### Effective hole mass, minimum direct gap, formation energy and volume per atom of crystals that contain mercury

This table gathers calculated values of effective hole mass, minimum direct gap, formation energy and volume per atom for 14 crystals that contain mercury. The calculations used PBEsol and were run in VASP 6.6.1.

| crystal | structure | hole mass (mₑ) | minimum direct gap (eV) | formation energy (eV/atom) | volume per atom (Å³) |
|---|---|---|---|---|---|
| NaGaHg2Se3S | Cm | 0.175 | 0.358 | -0.51 | 26.73 |
| Mg2Hg2Te3S | Pmm2 | 0.150 | 0.365 | -0.53 | 31.18 |
| KLiHgTe2 | I-4m2 | 0.148 | 0.524 | -0.73 | 30.01 |
| HgPb2Te2S | P3m1 | 0.175 | 0.554 | -0.16 | 38.02 |
| Cd3HgS4 | P-4m2 | 0.192 | 0.561 | -0.51 | 24.98 |
| Be7HgTe2S6 | P3m1 | 0.337 | 0.683 | -0.67 | 17.31 |
| BeHgS2 | P-4m2 | 0.303 | 1.102 | -0.56 | 19.12 |
| AgHgPS3 | Cc | 1.174 | 1.177 | -0.17 | 20.99 |
| Be7HgTe8 | Pm | 0.302 | 1.184 | -0.28 | 23.52 |
| Mg3HgSeS3 | Pm | 0.416 | 1.311 | -1.07 | 24.04 |
| MgBe3HgS5 | R3m | 0.749 | 1.367 | -0.85 | 17.72 |
| Li4HgP2 | R-3m | 0.587 | 1.480 | -0.53 | 18.62 |
| Mg2BeCd2HgS6 | Pm | 0.455 | 1.580 | -0.84 | 22.07 |
| HgSe2C2 | Pc | 0.978 | 1.988 | 0.61 | 26.08 |

The volume per atom is largest for HgPb2Te2S (38.02 Å³) and smallest for Be7HgTe2S6 (17.31 Å³). The volume per atom and the effective hole mass broadly move in opposite directions: where the volume per atom is larger, the effective hole mass is mostly smaller. An exception appears for HgSe2C2 and BeHgS2, where HgSe2C2 has the larger volume per atom (26.08 Å³ against 19.12 Å³) but a larger effective hole mass (0.978 mₑ against 0.303 mₑ). On average, the volume per atom is 19.95 Å³ for the 5 crystals that contain beryllium and 26.74 Å³ for the others.